### Net spin moment per atom and degree of spin polarisation near the Fermi level for crystals of space group P3m1

Here are net spin moment per atom and degree of spin polarisation near the Fermi level for 10 crystals of space group P3m1. The calculations used r2SCAN and were carried out in GPAW 26.7.0. Geometries were taken from a PBE+D3(BJ) relaxation done beforehand.

```
crystal    net moment per atom (μB)  degree of spin polarisation (%)
NbVTeS3                        0.05                            53.48
Re2TeS3                        0.10                            28.35
ReWTeS3                        0.11                            49.79
ReMoSeS3                       0.12                            57.49
ReWSeS3                        0.13                            64.23
TiReSeS3                       0.13                            71.47
Re2TeSeS2                      0.14                            15.85
VMoSeS3                        0.15                            60.51
VAsBr                          0.36                            64.03
YMoSe3                         0.42                            27.05
```

The degree of spin polarisation near the Fermi level does not follow the net spin moment per atom in any clear way here. The mean net spin moment per atom is 0.12 μB for the 6 crystals that contain rhenium. For the remaining crystals it is 0.24 μB.